We calculate the electron affinity and minimum direct gap of 13 sheets that contain selenium. We use HSEsol and run the calculations in VASP. The table below shows the results. We take the structures as relaxed with PBE+D3(BJ).

```
crystal                             form  electron affinity (eV)  minimum direct gap (eV)
SnSe2                           4 layers                   5.254                    1.494
ZrSe2                           3 layers                   5.185                    1.744
HfSeS                           2 layers                   5.024                    1.367
Sb2TeSe2                        2 layers                   4.726                    0.717
BiSbSe2I2                   single layer                   4.529                    1.954
PtSe2               parallel, Se over Pt                   4.520                    1.641
InSe       turned 180°, Se over a hollow                   4.482                    1.677
Sb2Se3                          2 layers                   4.212                    1.329
MoSe2                           2 layers                   3.928                    2.085
GaSe                            3 layers                   3.820                    2.003
WMoSe4                          2 layers                   3.797                    1.857
GeAsSe                          2 layers                   3.753                    2.563
As2Se3                      single layer                   3.611                    2.457
```

As a rule, a larger electron affinity comes with a smaller minimum direct gap. The rule is a tendency, not a law. An exception is ZrSe2 against Sb2Se3: ZrSe2 has the larger electron affinity of the two (5.185 eV against 4.212 eV), yet its minimum direct gap of 1.744 eV is larger than that of Sb2Se3 (1.329 eV). The 3 crystals that contain antimony have a mean minimum direct gap of 1.333 eV. The others have a mean of 1.889 eV. At the top of the minimum direct gap scale stands GeAsSe, with 2.563 eV. At the bottom stands Sb2TeSe2, with 0.717 eV.